# Crystals that contain carbon: birefringence and effective hole mass

The table lists 6 crystals that contain carbon with their birefringence and effective hole mass. All values come from LDA calculations run in Quantum ESPRESSO. The atoms were not relaxed in these runs. That step had been done before, with PBEsol.

| crystal | birefringence, extraordinary less ordinary index | hole mass (mₑ) |
|---|---|---|
| SiC (zinc blende) | 0.0000 | 0.5 |
| SnC (zinc blende) | 0.0000 | 0.2 |
| GeC (zinc blende) | 0.0000 | 0.3 |
| CO2 (P4_12_12) | 0.0060 | 1.4 |
| GeC5 (P3m1) | 0.0244 | 0.5 |
| NaCNO (R3m) | 0.2656 | 2.4 |

NaCNO has the largest effective hole mass here, 2.4 mₑ. SnC has the smallest, 0.2 mₑ. Put the birefringence next to the effective hole mass. Where the birefringence is higher, the effective hole mass is mostly larger as well. Not every pair follows this. For GeC5, the birefringence is 0.0244, above the 0.0060 of CO2. But the effective hole mass of GeC5 is 0.5 mₑ, which is smaller than the 1.4 mₑ of CO2. Go down a group with one element: SiC 0.5 mₑ, GeC 0.3 mₑ, SnC 0.2 mₑ. The effective hole mass falls steadily along the way.